Below are the maximum shift of a host atom and defect formation energy of 19 point defects in crystals that contain copper, all calculated with r2SCAN in the unnamed plane-wave code.

| crystal | crystal structure | defect | max. shift of a host atom (Å) | defect formation energy (eV) |
|---|---|---|---|---|
| Al8CoCuRu2 | P4/mmm | N interstitial, cell of 25 atoms | 0.2 | -0.6 |
| AlCu | P4/mmm | Cu vacancy, cell of 31 atoms | 0.1 | -0.2 |
| Cu3SbTe4 | I-42m | Cu vacancy (site 1 of 2), cell of 39 atoms | 0.1 | 0.4 |
| GaCu6Sn | P-6m2 | Cu vacancy (site 2 of 2), cell of 23 atoms | 0.1 | 0.5 |
| ZrCuSi2 | P4/nmm | B interstitial, −1% biaxial strain in the (001) plane, cell of 33 atoms | 0.3 | 0.6 |
| CuAuSn2 | P3m1 | Sn vacancy (site 2 of 6), cell of 35 atoms | 0.1 | 1.0 |
| CuGeAsSe | R3m | Cu-on-As antisite, cell of 28 atoms | 0.3 | 1.1 |
| Cu3PS4 | Pmn2_1 | H interstitial, cell of 33 atoms | 0.6 | 1.5 |
| Al2Cu | antifluorite | Cu vacancy, cell of 47 atoms | 0.0 | 1.7 |
| Ni3Cu2AgSn2 | Cmmm | Sn vacancy (site 1 of 2), cell of 31 atoms | 0.4 | 1.9 |
| Zr5CuSn3 | P6_3/mcm | Cu interstitial, cell of 37 atoms | 1.1 | 2.1 |
| BeCu2GeTe4 | I-4 | Ge interstitial, cell of 41 atoms | 1.9 | 2.1 |
| CuPtAsS2 | Cmc2_1 | S vacancy (next to 2 Cu and 2 Pt), cell of 29 atoms | 0.6 | 2.2 |
| Ba2CuHgO4 | P4/mmm | O vacancy (5-fold site), cell of 31 atoms | 0.2 | 2.3 |
| La2CuIr4Si3 | P-4m2 | Ir vacancy (site 1 of 3), cell of 29 atoms | 0.1 | 2.8 |
| Ca3Cu2Cl2O4 | I4/mmm | O vacancy, cell of 43 atoms | 0.2 | 3.0 |
| CsCuC2 | P4_2/mmc | Cu vacancy, cell of 31 atoms | 0.1 | 3.5 |
| TaCu3Se4 | P-43m | Se vacancy, cell of 31 atoms | 0.4 | 4.1 |
| Li2CuWMoO8 | P1 | Li vacancy (site 1 of 2), cell of 25 atoms | 0.1 | 5.0 |

For these crystals, the maximum shift of a host atom does not follow the defect formation energy in any obvious way. Of all the crystals here, the Li vacancy in Li2CuWMoO8 has the highest defect formation energy (5.0 eV) and the N interstitial in Al8CoCuRu2 the lowest (-0.6 eV). On average, the defect formation energy is 3.4 eV for the 3 crystals that contain oxygen and 1.5 eV for the others.

These are neutral defects. The energies assume the atoms are exchanged with the pure elements.